The table lists the band gaps of 11 crystals of three elements, as calculated at the G0W0@PBE level with VASP 6.6.1. The geometries used were obtained from a preceding relaxation with PBEsol. The mean atomic mass was determined from the formula of each crystal, not from the calculations.

```
crystal     structure  band gap (eV)  mean atomic mass (u)
ScAuSn   half-Heusler           0.17                120.21
BeGeP2          I-42d           1.55                 35.90
ScAlN2           R-3m           1.93                 24.99
RbInTe2        I4/mcm           1.94                113.87
ZnSiN2            R3m           1.99                 30.37
VCu3S4          P-43m           2.10                 46.23
WSO6             P4mm           2.55                 38.99
Mg3PH3          Pm-3m           3.46                 15.27
K2HgO2         I4/mmm           4.04                 62.16
ScTaO4             Pc           4.45                 48.32
BaSrF4         P4/nmm           9.77                 50.16
```

For the crystals listed, the band gap does not follow the mean atomic mass in any evident way.